For 10 point defects in crystals that contain antimony, the maximum gap near the Fermi level, distance to the site's neighbours and change in volume per atom were calculated with r2SCAN in the unnamed code. The results are given in the following table.

| crystal | crystal structure | defect | max. gap near the Fermi level (eV) | mean distance to neighbours (Å) | change in volume (%) |
|---|---|---|---|---|---|
| La2Zn2SbAsO2 | P4mm | In-doped, cell of 32 atoms | 0.22 | 2.913 | 1.682 |
| Zr3Ni3Sb4 | I-43d | Au-doped, cell of 40 atoms | 0.49 | 2.802 | 1.602 |
| Al3Ga4Sb7 | R3m | Mg-doped, cell of 42 atoms | 0.54 | 2.761 | 0.696 |
| Al4SbP3 | Cm | Si-doped, cell of 32 atoms | 0.79 | 2.413 | 0.612 |
| IrSb3 | Im-3 | Pb-doped, cell of 32 atoms | 0.23 | 2.850 | 0.611 |
| BaSrCa2Sb2O | I4mm | N-doped, cell of 35 atoms | 0.99 | 2.442 | 0.317 |
| ScPtSb | half-Heusler | Hf-doped, cell of 48 atoms | 0.78 | 2.700 | 0.119 |
| BSbO4 | I4_1/amd | 12.5% Mo | 1.72 | 2.063 | -0.183 |
| GaSb | zinc blende | Li-doped, cell of 32 atoms | 0.54 | 2.618 | -0.363 |
| Ga3SbAs2 | P3m1 | S-doped, cell of 24 atoms | 0.31 | 2.500 | -1.558 |

In general, crystals with a larger distance to the site's neighbours have a smaller maximum gap near the Fermi level, although the relation is not strict. The tendency is not followed by Mg-doped Al3Ga4Sb7 and S-doped Ga3SbAs2. Here Mg-doped Al3Ga4Sb7 has the larger distance to the site's neighbours, 2.761 Å compared with 2.500 Å, while its maximum gap near the Fermi level of 0.54 eV is larger than the value of 0.31 eV for S-doped Ga3SbAs2.